# Formation energy, mean nearest-neighbour distance and density of crystals that contain indium

For 12 crystals that contain indium, the formation energy, mean nearest-neighbour distance and density were calculated with MACE-MPA-0 using MACE, and the results are collected in the table below. The mean atomic mass needs no calculation, since it follows from the formula alone.

| crystal | structure | formation energy (eV/atom) | mean nearest-neighbour distance (Å) | mean atomic mass (u) | density (g/cm³) |
|---|---|---|---|---|---|
| Ga3InN4 | P-6m2 | -0.10 | 2.0425 | 47.50 | 6.324 |
| Al4In2As3P3 | Cm | -0.44 | 2.4314 | 54.60 | 3.812 |
| Ga3InP4 | P-4m2 | -0.37 | 2.4188 | 55.99 | 4.168 |
| Mn3In2Ru3C2 | P-4m2 | 0.01 | 2.1869 | 72.17 | 8.979 |
| Ga3In4As7 | R3m | -0.26 | 2.5741 | 85.21 | 5.201 |
| In2Ni2CuAg | Amm2 | 0.01 | 2.5626 | 86.41 | 7.992 |
| AlIn2Sb2As | Cm | -0.18 | 2.6556 | 95.84 | 5.019 |
| In2CuAgTe2Se2 | C2 | -0.37 | 2.5851 | 101.77 | 5.606 |
| InPd5 | P-62m | -0.31 | 2.8295 | 107.82 | 11.036 |
| In3Sn | I4/mmm | 0.01 | 3.3749 | 115.79 | 7.041 |
| InSn3 | Fm-3m | 0.05 | 3.2914 | 117.74 | 7.122 |
| InPt5Si | P4/mmm | -0.55 | 2.5660 | 159.76 | 16.388 |

In3Sn has the largest mean nearest-neighbour distance in the table, at 3.3749 Å, whereas the smallest mean nearest-neighbour distance belongs to Ga3InN4, at 2.0425 Å. As the mean atomic mass becomes higher, the mean nearest-neighbour distance mostly becomes larger too, with some exceptions. Compare InPt5Si with AlIn2Sb2As: InPt5Si has the higher mean atomic mass (159.76 u against 95.84 u) but the smaller mean nearest-neighbour distance (2.5660 Å against 2.6556 Å).